Work function and mean nearest-neighbour distance of films with (111) faces

The table below lists the work function and mean nearest-neighbour distance of 12 films with (111) faces, all calculated with PBE in SIESTA 5.4.2.

| crystal | crystal structure | film | work function (eV) | mean nearest-neighbour distance (Å) |
|---|---|---|---|---|
| NiCu3(111) | Cu3Au type | 6.1 Å | 4.794 | 2.517 |
| Au(111) | fcc | 14.4 Å | 5.246 | 2.949 |
| Ag(111) | fcc | 9.6 Å | 4.349 | 2.920 |
| Ti4Ni3W2(111) | – | 10 Å, W at the surface | 4.363 | 2.447 |
| Cu(111) | – | 10 Å, Cu at the surface | 4.772 | 2.522 |
| In3Sn(111) | – | 9 Å, Sn at the surface | 3.904 | 3.166 |
| Au3Pd2(111) | – | 12 Å, Pd at the surface | 5.149 | 2.849 |
| Ti2Ni(111) | – | 10 Å, Ti at the surface | 2.311 | 2.503 |
| PdPt3(111) | Cu3Au type | 11.4 Å | 5.479 | 2.780 |
| Ir(111) | fcc | 11.2 Å | 5.108 | 2.701 |
| Al(111) | fcc | 16.2 Å | 3.808 | 2.851 |
| In(111) | fcc | 8.3 Å | 3.673 | 3.374 |

The work function does not follow the mean nearest-neighbour distance in any recognisable way here. The 3 crystals that contain nickel have a mean work function of 3.823 eV, compared with 4.610 eV for the rest.